For 13 crystals that contain tungsten we calculated the density and volume per atom with SevenNet-0 in SevenNet, and the results are gathered in the table below.

```
crystal   structure  density (g/cm³)  volume per atom (Å³)
AgW3           Cmmm           17.005                16.098
TaW2N3         Immm           15.635                10.455
Ta3WMo2        Amm2           14.897                17.066
Nb2W3        I4/mmm           14.456                16.939
WMo            Cmme           14.402                16.130
ZrHfW2N4      P-3m1           13.307                10.816
Fe8W3Mo        P3m1           12.450                12.162
ZrHfWMo3        R3m           11.146                18.409
TiWN2         P-6m2           10.716                10.061
Ba2WPbO6       I4/m            7.528                16.801
Ba2CuWO6     I4/mmm            7.260                14.136
WTeO6           R-3            6.601                12.812
WO3          P6/mmm            6.131                15.698
```

Of all the crystals in the table, ZrHfWMo3 has the largest volume per atom at 18.409 Å³, while TiWN2 has the smallest at 10.061 Å³. Knowing the density of a crystal here does not tell you much about its volume per atom, since the two are not related in any obvious way. In g/cm³, the density equals 1.6605 times the mean atomic mass in u divided by the volume per atom in Å³. The 3 crystals that contain nitrogen have a mean volume per atom of 10.444 Å³, while the others average 15.625 Å³.